### Computed ionisation energy, electron affinity and band gap across sheets that contain gallium

The table below lists the ionisation energy, electron affinity and band gap of 13 sheets that contain gallium, all calculated with HSE06@PBE in GPAW 26.7.0. All calculations start from structures that were relaxed with PBE+D3(BJ) in a previous step.

```
crystal                                form  ionisation energy (eV)  electron affinity (eV)  band gap (eV)
GaTe          turned 180°, Te over a hollow                     5.1                   3.689           1.36
Ga4TeSe2S                          2 layers                     5.6                   3.581           2.05
Ga2In2TeS3                     single layer                     5.8                   3.955           1.89
GaSe             parallel, Se over a hollow                     5.9                   3.660           2.20
Ga3In3Te2Se4                   single layer                     5.9                   3.764           2.18
GaIn2Se2S                          2 layers                     6.1                   4.376           1.74
Ga3SeS2                            2 layers                     6.2                   3.584           2.59
Ga2Te2ICl                          2 layers                     6.2                   3.790           2.44
GaIn2Se3                       single layer                     6.3                   3.974           2.28
Ga3InSe2S2                     single layer                     6.4                   3.631           2.81
GaS                      parallel, S over S                     6.6                   3.572           3.00
GaAgBr4                            2 layers                     7.0                   4.575           2.41
LiGaCl4                            3 layers                     8.8                   4.172           4.59
```

The ionisation energy ranges from 5.1 eV for GaTe up to 8.8 eV for LiGaCl4. As a rule, though not without exceptions, the crystals whose ionisation energy is higher are also those whose band gap is larger. Contrary to this tendency, GaIn2Se2S has a higher ionisation energy than Ga4TeSe2S (6.1 eV against 5.6 eV), while its band gap is smaller (1.74 eV against 2.05 eV). Likewise, the band gap of GaAgBr4, 2.41 eV, is smaller than that of Ga3SeS2, 2.59 eV, even though the ionisation energy of GaAgBr4 is higher (7.0 eV versus 6.2 eV). If we split the table into the 5 crystals that contain tellurium and the remaining ones, the mean ionisation energy is 5.7 eV for the first group and 6.7 eV for the second.